For 11 films that contain magnesium, electron affinity, minimum direct gap and ionisation energy were calculated with RPBE using SIESTA. The results are given below. Relaxation of the structures had been done separately with PBEsol.

| crystal | crystal structure | film | electron affinity (eV) | minimum direct gap (eV) | ionisation energy (eV) |
|---|---|---|---|---|---|
| Mg4ZnO5(001) | Immm | 14.9 Å | 2.1 | 2.0 | 4.1 |
| Sr2MgB2O6(100) | C2/m | 3.9 Å | 0.5 | 3.1 | 3.5 |
| MgScGaO4(11-20) | R3m | 8.2 Å | 2.2 | 3.2 | 5.4 |
| LaMg2TaO6(11-20) | R-3 | 8.4 Å | 1.7 | 3.6 | 5.2 |
| Mg5ZnO6(100) | C2/m | 12.7 Å | 1.2 | 3.8 | 4.7 |
| MgS(10-10) | P6_3mc | 3.5 Å | 2.0 | 3.9 | 5.8 |
| MgZn3S4(11-20) | P3m1 | 9.6 Å | 2.9 | 3.3 | 6.1 |
| MgZn3O4(010) | Cm | 8.1 Å | 3.4 | 2.0 | 5.4 |
| MgCd3Se3S(11-20) | R3m | 4.2 Å | 3.3 | 2.6 | 5.9 |
| Mg5TeS4(11-20) | R-3m | 5.7 Å | 3.8 | 0.2 | 4.0 |
| MgGeN2(11-20) | P3m1 | 6.4 Å | 3.6 | 1.1 | 4.7 |

The largest electron affinity in the table belongs to Mg5TeS4(11-20) (3.8 eV), the smallest to Sr2MgB2O6(100) (0.5 eV). The data show a tendency for electron affinity to decrease as minimum direct gap increases: entries with a larger minimum direct gap mostly have a smaller electron affinity. The tendency does not hold for MgS(10-10) compared with Sr2MgB2O6(100). With minimum direct gap values of 3.9 eV and 3.1 eV, their electron affinities are 2.0 eV and 0.5 eV, so the electron affinity of MgS(10-10) is larger. Likewise, MgZn3S4(11-20) has a larger minimum direct gap than Mg4ZnO5(001) (3.3 eV against 2.0 eV) and yet an electron affinity that is larger (2.9 eV against 2.1 eV).